# A survey of crystals that contain zirconium: computed formation energy, shear modulus, maximum zone-centre phonon frequency without LO shift and minimum optical phonon frequency

Gathered in the table are 14 crystals that contain zirconium, together with their formation energy, shear modulus, maximum zone-centre phonon frequency without LO shift and minimum optical phonon frequency as calculated with UPET 0.3.1 using PET-MAD-S 1.6.

```
crystal,formation energy (eV/atom),shear modulus (GPa),"max. phonon at Γ, no LO shift (cm⁻¹)",min. optical phonon at Γ (cm⁻¹)
ZrSi5Ge4C2 (Pm),0.1450,46,874.58,64.86
Zr7Nb2 (P-6m2),0.0707,39,197.46,55.36
ZrAlAg (Imma),-0.3390,67,380.01,85.77
ZrTa2Mo3C6 (P2/m),-0.3670,92,677.05,-66.09
CaZrIn10Rh2 (Pmmm),-0.4470,33,205.33,56.69
ZrTa3C2 (C2/m),-0.6877,106,656.16,107.59
ZrTiPd2Sn2 (P-4m2),-0.7255,55,221.39,97.64
Zr2TiN (P6_3/mmc),-0.9221,70,451.66,50.42
ZrHfSi2S8 (P422),-1.0734,49,494.23,87.51
ZrV5CN5 (P3m1),-1.1292,179,758.89,93.40
ZrTa2Nb3N6 (Cm),-1.4290,180,680.05,133.13
Zr6HfCN6 (Cm),-1.8730,142,570.07,124.73
ZrHfN2 (P4/nmm),-1.9488,133,500.87,92.16
ZrTi5N6 (C2/m),-1.9577,148,595.25,161.52
```

ZrTa2Mo3C6 has the lowest minimum optical phonon frequency in the table, -66.09 cm⁻¹, whereas that of ZrTi5N6, 161.52 cm⁻¹, is the highest. The data suggest that the formation energy is generally lower in crystals whose minimum optical phonon frequency is higher.

A counterexample is provided by ZrAlAg, whose minimum optical phonon frequency is higher than that of Zr2TiN (85.77 cm⁻¹ against 50.42 cm⁻¹) while its formation energy is higher (-0.3390 eV/atom against -0.9221 eV/atom). Those 6 crystals in the table that contain nitrogen show a mean minimum optical phonon frequency of 109.23 cm⁻¹, the rest one of 61.17 cm⁻¹.

Imaginary phonon frequencies appear in the table with a negative sign. Wherever they occur, the structure in its present form is not stable.